### Outward shift of the neighbours and maximum shift of a host atom for a set of point defects in crystals that contain selenium

This table collects outward shift of the neighbours and maximum shift of a host atom for 9 point defects in crystals that contain selenium, each calculated with CHGNet 0.3.0+D3(BJ) in the chgnet package.

| crystal | crystal structure | defect | mean outward shift of neighbours (Å) | max. shift of a host atom (Å) |
|---|---|---|---|---|
| Ga2In2Se3S | R3m | Ga-on-In antisite (site 1 of 2), cell of 32 atoms | -0.15 | 0.315 |
| Sb4Te3Se3 | C2/m | Se-on-Te antisite (6-fold site), cell of 30 atoms | -0.12 | 0.172 |
| WSeS | P6_3mc | Se vacancy, cell of 23 atoms | -0.01 | 0.038 |
| W2SeS3 | – | Se-on-S antisite (site 2 of 3), sheet, cell of 36 atoms | 0.01 | 0.025 |
| GeSnSeS3 | P3m1 | Ge-on-Se antisite, cell of 24 atoms | 0.07 | 0.247 |
| Mo2Se3S | P3m1 | Se-on-Mo antisite (next to 3 S and 3 Se), cell of 24 atoms | 0.12 | 0.176 |
| ZrSe2 | CdI2 type | Se vacancy, cell of 26 atoms | 0.15 | 0.150 |
| GaIn3TeSe3 | P3m1 | In-on-Ga antisite, cell of 32 atoms | 0.15 | 0.489 |
| BeSe | zinc blende | Se vacancy, cell of 53 atoms | 0.29 | 0.292 |

In this table, maximum shift of a host atom and outward shift of the neighbours show no clear relation. The largest outward shift of the neighbours in the table belongs to the Se vacancy in BeSe, at 0.29 Å, and the smallest to the Ga-on-In antisite in Ga2In2Se3S, at -0.15 Å.